Calculated elastic constant C44, formation energy, Poisson's ratio and lattice parameter a for crystals of space group Fd-3m that contain oxygen

We calculated the elastic constant C44, formation energy, Poisson's ratio and lattice parameter a of 10 crystals of space group Fd-3m that contain oxygen with SevenNet-0, using SevenNet, and collected the results in the table below.

| crystal | C44 (GPa) | formation energy (eV/atom) | Poisson's ratio | a (Å) |
|---|---|---|---|---|
| Y2Si2O7 | 99.9 | -3.09 | 0.285 | 9.700 |
| Si2Sb2O7 | 69.7 | -1.81 | 0.357 | 9.825 |
| Sc2Os2O7 | 66.5 | -2.04 | 0.345 | 9.967 |
| Os2As2O7 | 88.8 | -0.82 | 0.340 | 10.131 |
| In2Os2O7 | 65.5 | -1.19 | 0.331 | 10.160 |
| Os2Sb2O7 | 75.9 | -1.05 | 0.353 | 10.233 |
| Ti2Sb2O7 | 57.2 | -2.15 | 0.328 | 10.256 |
| Lu2Zr2O7 | 72.0 | -3.43 | 0.292 | 10.460 |
| Hf2Sb2O7 | 62.9 | -2.38 | 0.310 | 10.618 |
| Sn2Sb2O7 | 60.3 | -1.40 | 0.324 | 10.623 |

The highest Poisson's ratio in the table was found for Si2Sb2O7, at 0.357, and the lowest for Y2Si2O7, at 0.285. Across the table, the formation energy and the Poisson's ratio mostly increased together.

The comparison of Os2As2O7 with Si2Sb2O7 ran counter to this: a formation energy of -0.82 eV/atom against -1.81 eV/atom came with a Poisson's ratio of 0.340 against 0.357, so the Poisson's ratio of Os2As2O7 was lower. A mean Poisson's ratio of 0.342 was found for the 4 crystals that contain osmium, and one of 0.316 for the rest.